Crystals with the cubic perovskite structure: minimum direct gaps

For 8 crystals with the cubic perovskite structure, the minimum direct gaps given here were calculated with LDA, using FLEUR. Relaxation of the crystal structures had been carried out beforehand with PBE. The mean atomic mass is included for reference. It is derived from the composition, not calculated.

```
crystal  mean atomic mass (u)  minimum direct gap (eV)
BaZrO3                     55                      3.3
CsPbCl3                    89                      2.0
CsPbF3                     79                      2.8
CaZrO3                     36                      3.5
CsPbI3                    144                      1.4
CsPbBr3                   116                      1.6
CaSnO3                     41                      2.2
CaHfO3                     53                      3.8
```

With 3.8 eV, CaHfO3 shows the largest minimum direct gap of the set, while CsPbI3, with 1.4 eV, shows the smallest. In general, a larger minimum direct gap goes together with a lower mean atomic mass in this set, although the relation is not strict. BaZrO3 and CaSnO3 illustrate that the relation is not strict: BaZrO3 has the larger minimum direct gap of the two (3.3 eV against 2.2 eV), yet the higher mean atomic mass (55 u against 41 u).